Gathered in the table are 12 crystals of space group Immm, together with their formation energy, density and mean nearest-neighbour distance as calculated with VASP 6.6.1 using PBE.

| crystal | formation energy (eV/atom) | density (g/cm³) | mean nearest-neighbour distance (Å) |
|---|---|---|---|
| ZrTiGe2O8 | -2.38 | 5.247 | 1.951 |
| Ta3CrO8 | -2.55 | 8.644 | 2.011 |
| AlCu2Ag2 | 0.01 | 8.206 | 2.680 |
| Sc3In2N5 | -0.99 | 5.941 | 2.270 |
| Ta2AlGe | -0.13 | 11.342 | 2.708 |
| InAgBi2 | 0.10 | 9.290 | 3.017 |
| LuAl6Cu6 | -0.34 | 6.315 | 2.593 |
| W3MoSi8 | -0.38 | 8.837 | 2.607 |
| Co3Cu2 | 0.10 | 8.911 | 2.445 |
| ZrMo4N5 | -0.46 | 8.482 | 2.145 |
| Hf3CN2 | -1.57 | 13.311 | 2.276 |
| ZrHf2S6 | -1.24 | 5.856 | 2.691 |

On the whole, the mean nearest-neighbour distance and the formation energy rise together: where the mean nearest-neighbour distance is larger, the formation energy is usually higher too. One departure from the trend concerns ZrHf2S6 and Co3Cu2. Although the mean nearest-neighbour distance of ZrHf2S6 is larger, at 2.691 Å compared with 2.445 Å, its formation energy is lower, -1.24 eV/atom against 0.10 eV/atom.